The table below lists the gap between filled and empty levels and defect formation energy of 12 point defects in crystals that contain selenium, all calculated with PBEsol in Quantum ESPRESSO 7.5.

```
crystal     crystal structure                                                                                    defect  gap between filled and empty levels (eV)  defect formation energy (eV)
Hg2TeSe                  P3m1                                                       Hg-on-Te antisite, cell of 36 atoms                                       0.0                           1.3
SnPb2Se3                P-3m1                                                         Li interstitial, cell of 25 atoms                                       0.0                          -0.2
ZnBeSe2                  P3m1                                                              Zn vacancy, cell of 35 atoms                                       0.0                           2.8
ZnGeSeC            I2_12_12_1                                                         Cu interstitial, cell of 33 atoms                                       0.0                           1.8
Ge2Sb2Se5                   –                               Se vacancy (next to 3 Ge and 3 Sb), sheet, cell of 35 atoms                                       0.0                           2.0
RbMg2AsSe               I-4m2                       As vacancy, −1% biaxial strain in the (001) plane, cell of 24 atoms                                       0.0                           2.6
Cd6TeSe5                   R3                                                         Te interstitial, cell of 25 atoms                                       0.1                           1.9
Sn2PbTe2Se               P3m1                                        Pb-on-Sn antisite (next to 6 Te), cell of 24 atoms                                       0.1                          -0.1
Cd4TeSe2S                  Pm  Te-on-Se antisite (site 2 of 2), −1% biaxial strain in the (001) plane, cell of 32 atoms                                       0.2                           0.5
Be3CdSe3S                 R3m                                                        Cd-on-S antisite, cell of 32 atoms                                       0.3                           4.9
ZnHgTeSe                  R3m                                                         Te interstitial, cell of 29 atoms                                       0.4                           1.9
Zn4TeSe2S               P-42m                                                        Se-on-S antisite, cell of 32 atoms                                       1.0                           0.2
```

I could not find any clear connection between the gap between filled and empty levels and the defect formation energy in these crystals. The defect formation energy ranges from -0.2 eV for the Li interstitial in SnPb2Se3 up to 4.9 eV for the Cd-on-S antisite in Be3CdSe3S. Averaged over the 6 crystals that contain tellurium, the defect formation energy is 0.9 eV. For the remaining crystals the mean is 2.3 eV. These are neutral defects, with energies given for exchange of atoms with the pure elements.